Formation energy and volume per atom of crystals of space group I4/mmm

This table gives calculated formation energy and volume per atom for 6 crystals of space group I4/mmm. All values come from r2SCAN-L calculations that we run in VASP 6.6.1.

```
crystal,formation energy (eV/atom),volume per atom (Å³)
Al2Cu,-0.084,14.19
Cu3Pt,-0.130,12.83
HfTaGe,-0.545,18.30
Ti3C2N,-1.328,9.93
Zr3C2N,-1.349,12.75
Hf3C2N,-1.430,12.17
```

The volume per atom and the formation energy mostly rise together: a larger volume per atom usually comes with a higher formation energy. Compared with Al2Cu, HfTaGe goes against the trend. It has a larger volume per atom, 18.30 Å³ instead of 14.19 Å³, and still its formation energy of -0.545 eV/atom is lower than the -0.084 eV/atom of Al2Cu. The mean volume per atom is 11.62 Å³ for the 3 crystals that contain carbon, compared with 15.11 Å³ for the rest of the table.